**Calculated work function and density of states near the Fermi level for films with (110) faces**

Below you'll find 16 films with (110) faces with their work function and density of states near the Fermi level. These are calculated values. The method was revPBE, run in SIESTA. Before these calculations, the structures were relaxed with PBEsol.

```
crystal        crystal structure                     film  work function (eV)  DOS within 0.2 eV of the Fermi level (states/eV per atom)
NiPtSi2(110)                P4mm                    9.2 Å                 4.6                                                      0.228
NiSi2(110)              fluorite                    7.6 Å                 4.4                                                      0.256
ScN(110)               rock salt                    4.7 Å                 2.7                                                      0.284
Mg2ZnPd(110)              P4/mmm                    6.8 Å                 3.5                                                      0.339
Ti2VC2N(110)                I4mm                    8.4 Å                 3.4                                                      0.346
Sc2ZrN3(110)                   –  10 Å, Zr at the surface                 2.2                                                      0.378
GaInPt(110)         half-Heusler                    8.7 Å                 4.0                                                      0.387
YZnPt(110)                  I4mm                    9.9 Å                 2.8                                                      0.441
ZrTi2N2O(110)               I4mm                    8.7 Å                 2.0                                                      0.491
W6Mo(110)                   C2/m                   13.0 Å                 4.1                                                      0.657
MnNi(110)              CsCl type                    6.1 Å                 4.2                                                      0.734
Hf6Al2CN(110)               C2/m                    9.5 Å                 2.7                                                      0.820
CoCu2(110)                I4/mmm                    8.7 Å                 4.2                                                      0.825
TiGa(110)                 P4/mmm                   15.7 Å                 3.7                                                      0.854
TiAl2Co2(110)               I4mm                    6.0 Å                 4.2                                                      0.958
CoCuPt2(110)                Pmmm                    4.3 Å                 5.0                                                      1.062
```

There is no clear link between work function and density of states near the Fermi level among these crystals. The largest work function belongs to CoCuPt2(110), with 5.0 eV. The smallest belongs to ZrTi2N2O(110), with 2.0 eV. 5 crystals in the table contain nitrogen. Their mean work function is 2.6 eV, against 4.1 eV for the others.